The volume per atom and density in this table belong to 13 crystals of space group I4/mmm and result from calculations with MACE-MPA-0 in MACE 0.3.16. Note the difference in origin: the calculations give the other values, while the formula gives the mean atomic mass.

<table>
<tr><th>crystal</th><th>volume per atom (Å³)</th><th>mean atomic mass (u)</th><th>density (g/cm³)</th></tr>
<tr><td>NbPt2</td><td>16.718</td><td>161</td><td>15.99</td></tr>
<tr><td>CoPt2</td><td>14.291</td><td>150</td><td>17.39</td></tr>
<tr><td>Pb3SeS2</td><td>28.301</td><td>127</td><td>7.48</td></tr>
<tr><td>BaRh2As2</td><td>22.326</td><td>99</td><td>7.33</td></tr>
<tr><td>Zr4Sb4C</td><td>30.358</td><td>96</td><td>5.25</td></tr>
<tr><td>NiPdSn</td><td>16.374</td><td>95</td><td>9.59</td></tr>
<tr><td>Ce2TeO2</td><td>21.028</td><td>88</td><td>6.95</td></tr>
<tr><td>NbAs2</td><td>16.933</td><td>81</td><td>7.94</td></tr>
<tr><td>BaNi2Ge2</td><td>20.823</td><td>80</td><td>6.38</td></tr>
<tr><td>SrCo2As2</td><td>18.392</td><td>71</td><td>6.42</td></tr>
<tr><td>NaGa4</td><td>20.953</td><td>60</td><td>4.78</td></tr>
<tr><td>Na2Mg5Sn3</td><td>26.189</td><td>52</td><td>3.32</td></tr>
<tr><td>Al2Ru</td><td>13.785</td><td>52</td><td>6.22</td></tr>
</table>

Sort the table by mean atomic mass, and the density mostly increases along with it. Zr4Sb4C and NbAs2 go against the tendency. The mean atomic mass of Zr4Sb4C is higher (96 u, compared with 81 u), and still its density is lower: 5.25 g/cm³ compared with 7.94 g/cm³. The larger volume per atom of Zr4Sb4C explains why it is less dense than NbAs2 despite its heavier atoms. Each atom of Zr4Sb4C occupies 30.358 Å³, compared with 16.933 Å³ in NbAs2. The density ranges from 3.32 g/cm³ for Na2Mg5Sn3 up to 17.39 g/cm³ for CoPt2.